**Calculated elastic constant C33, band gap and lattice parameter a of crystals of space group P6_3/m**

Calculations with r2SCAN in the unnamed plane-wave code supply the elastic constant C33, band gap and lattice parameter a of 7 crystals of space group P6_3/m, and these values make up the table below. The mean atomic mass is given for reference. It is determined by the formula rather than by the calculations.

| crystal | C33 (GPa) | band gap (eV) | a (Å) | mean atomic mass (u) |
|---|---|---|---|---|
| Si3N4 | 570 | 5.0 | 7.606 | 20 |
| Ge3N4 | 436 | 2.7 | 8.044 | 39 |
| Sn3N4 | 274 | 0.5 | 8.847 | 59 |
| Nb3S4 | 195 | 0.0 | 9.663 | 58 |
| Nb3Se4 | 170 | 0.0 | 10.131 | 85 |
| Nb3Te4 | 131 | 0.0 | 10.805 | 113 |
| Ge3Sb4 | 64 | 0.0 | 11.137 | 101 |

Ordering the table by lattice parameter a gives precisely the reverse of the sequence obtained by ordering it by elastic constant C33. The 3 crystals that contain nitrogen have a mean elastic constant C33 of 427 GPa, the others one of 140 GPa.